The data set covers 9 point defects in crystals that contain chromium. For each crystal it gives substitution energy and maximum atomic spin moment, calculated with PBEsol using VASP.

| crystal | crystal structure | defect | substitution energy (eV) | max. spin moment of an atom (μB) |
|---|---|---|---|---|
| CrN | rock salt | Zr-doped, cell of 32 atoms | -2.6 | 2.079 |
| Cr2CoO4 | spinel | Ga-doped, cell of 28 atoms | -2.1 | 2.829 |
| V3CrO8 | Cmmm | Sc-doped, cell of 24 atoms | -2.1 | 2.270 |
| CrAlCo2 | Heusler | Mn-doped, cell of 32 atoms | -0.5 | 2.849 |
| CrWSi4 | C2/m | Mn-doped, cell of 36 atoms | 0.2 | 0.303 |
| TaCrO4 | Cmmm | Nb-doped, cell of 24 atoms | 0.5 | 2.731 |
| Cr2NiO4 | spinel | Sb-doped, cell of 28 atoms | 1.1 | 2.772 |
| NaLiCr2F8 | Immm | Pb-doped, cell of 36 atoms | 2.2 | 2.793 |
| Ti3CrN4 | P4/mmm | B-doped, cell of 32 atoms | 2.9 | 2.153 |

In this table, substitution energy and maximum atomic spin moment show no clear relation. The maximum atomic spin moment ranges from 0.303 μB for Mn-doped CrWSi4 to 2.849 μB for Mn-doped CrAlCo2. The defects carry no charge. Atoms added or removed are taken from or given to the pure elements.